**Distance to the site's neighbours and change in volume per atom of point defects in crystals that contain nickel**

For 10 point defects in crystals that contain nickel we have calculated the distance to the site's neighbours and change in volume per atom with PET-MAD-S 1.6, using UPET, and the results are collected in the following table.

```
crystal,crystal structure,defect,mean distance to neighbours (Å),change in volume (%)
In3Ni2,P-3m1,"Cd-doped, cell of 30 atoms",2.68,0.032
ThNi2Ge2,I4/mmm,"5.56% Sb, +0.75% biaxial strain in the (001) plane",2.57,0.727
NiPtSi2,Pmn2_1,12.5% In,2.70,3.966
InNi,CsCl type,"Pb-doped, cell of 32 atoms",2.73,0.993
NiSi,P2_13,12.5% Au,2.64,6.404
ZrNi,Cmcm,25% Mn,2.68,-0.156
Al3Ni2,R-3m,7.14% Pd,2.66,1.094
NiS,NiAs type,16.7% Cu,2.49,2.175
CoNi3Si8,Pm-3m,6.25% Al,2.36,0.906
Ni3Sn2S2,R-3m,12.5% P,2.17,-0.518
```

- In the table, NiSi with 12.5% Au has the largest change in volume per atom and Ni3Sn2S2 with 12.5% P the smallest, with values of 6.404 % and -0.518 % respectively.
- Comparing the change in volume per atom with the distance to the site's neighbours, we find no clear pattern connecting the two for these crystals.
- The 3 crystals that contain silicon have a mean change in volume per atom of 3.759 %, while the remaining ones average 0.621 %.